Work function and density of states near the Fermi level calculated for films with (010) faces

All values of work function and density of states near the Fermi level in this table come from PBE calculations performed with PySCF on 16 films with (010) faces. For every crystal, the structure entering these calculations had first been relaxed with PBEsol.

\begin{tabular}{lrrrr}
\hline
crystal & crystal structure & film & work function (eV) & DOS within 0.2 eV of the Fermi level (states/eV per atom) \\
\hline
Si2Ge3Pb(010) & Imm2 & 18.4 Å & 4.40 & 0.164 \\
AuSe(010) & C2/m & 3.7 Å & 4.39 & 0.215 \\
MoP2(010) & Cmc2\_1 & 11.1 Å & 4.92 & 0.243 \\
PdPtGe2(010) & Pmn2\_1 & 11.4 Å & 4.42 & 0.315 \\
WMoSi4(010) & Cmmm & 11.7 Å & 4.56 & 0.414 \\
TaNbAsP(010) & Imm2 & 6.8 Å & 4.81 & 0.507 \\
NbWSi4(010) & P2\_1/m & 9.1 Å & 4.24 & 0.544 \\
CoTe2(010) & – & 9 Å, Te at the surface & 4.71 & 0.648 \\
TiGe2(010) & Immm & 5.3 Å & 4.04 & 0.711 \\
Co3Te4Se2(010) & – & 9 Å, Se at the surface & 4.92 & 0.835 \\
NbW(010) & Cmmm & 9.0 Å & 4.59 & 0.837 \\
HfTaSi(010) & Ima2 & 6.3 Å & 3.49 & 0.973 \\
WMo(010) & Cmmm & 4.4 Å & 4.63 & 1.016 \\
HfIn(010) & Pnma & 8.2 Å & 4.21 & 1.032 \\
LaSi(010) & Pnma & 5.9 Å & 3.04 & 1.033 \\
PtIr(010) & – & 8 Å, Ir at the surface & 5.61 & 1.356 \\
\hline
\end{tabular}

No clear relation between the density of states near the Fermi level and the work function is apparent in this table. With 1.356 states/eV per atom, PtIr(010) shows the highest density of states near the Fermi level in the table, while the lowest density of states near the Fermi level, 0.164 states/eV per atom, belongs to Si2Ge3Pb(010). Despite nearly equal density of states near the Fermi level (1.016 states/eV per atom for WMo(010), 1.033 states/eV per atom for LaSi(010)), these two crystals differ clearly in work function (4.63 eV and 3.04 eV).